Below are formation energy, shear modulus and Poisson's ratio of 10 crystals that contain silver, all computed with PET-MAD-S 1.6 using UPET.

```
crystal       structure  formation energy (eV/atom)  shear modulus (GPa)  Poisson's ratio
Cs2YAgCl6        P4/mmm                       −2.13                   11             0.28
Li2Ag            P6/mmm                       −0.14                   15             0.30
GaAg9Sn2          P-3m1                        0.04                   15             0.40
Ti2AlAg            P3m1                       −0.05                   20             0.40
CuAgSn             R-3m                        0.11                   22             0.37
Zn2AlAgSe2S2       Fmm2                       −0.87                   24             0.33
AgInTe2          P4/mmm                       −0.23                   25             0.29
Mg3ScAg4          Im-3m                       −0.20                   30             0.31
ZrAg             P4/nmm                       −0.13                   42             0.31
Al3Cu3Ag            R3m                        0.04                   46             0.31
```

The shear modulus spans from 11 GPa for Cs2YAgCl6 to 46 GPa for Al3Cu3Ag. Across these crystals, the shear modulus says little about the formation energy.